Below are 16 crystals of space group P-3m1. For each one the table gives the elastic constant C13, volume per atom and Young's modulus, as calculated with MACE-MPA-0 in MACE.

```
crystal      C13 (GPa)  volume per atom (Å³)  Young's modulus (GPa)
CdPb2Te3          30.6                  33.0                  41.32
La3Sb2S           42.1                  31.7                  77.97
LaCeCu2Sn2        45.9                  24.4                  85.18
NiAuBi2           52.7                  23.1                  71.71
ZnNiBi2           45.3                  22.4                  72.59
AuRhSn2           71.1                  21.3                  77.99
LiNiSn2           22.2                  20.5                  52.82
CoCu2Pd3Sn6       64.0                  19.7                  74.53
Ba3Ru2SnO9        88.5                  13.9                 166.84
CdCu2GeO4         86.3                  13.5                  73.66
Ba2SrTi3O9        94.6                  12.8                 262.88
Li2Mg2Pb2O5       64.8                  12.3                 115.98
SrHfAl2O6        128.4                  12.2                 156.49
Ni5Pd            114.6                  11.8                 193.97
MnFe5            −26.6                  10.7                 143.73
TiNb2CN2         219.1                  10.6                 354.71
```

At the top end of the volume per atom range sits CdPb2Te3 with 33.0 Å³, and at the bottom end sits TiNb2CN2 with 10.6 Å³. On the whole, volume per atom and Young's modulus pull in opposite directions here: where the volume per atom is larger, the Young's modulus is usually lower. Exceptions exist. For La3Sb2S, the volume per atom is 31.7 Å³ and the Young's modulus 77.97 GPa, for LiNiSn2 they are 20.5 Å³ and 52.82 GPa, so the volume per atom of La3Sb2S is larger while its Young's modulus is higher. On average, the volume per atom is 12.9 Å³ for the 5 crystals that contain oxygen, and 20.8 Å³ for the others. Despite nearly matching volume per atom (10.7 Å³ for MnFe5, 10.6 Å³ for TiNb2CN2), the two differ clearly in Young's modulus, with 143.73 GPa and 354.71 GPa.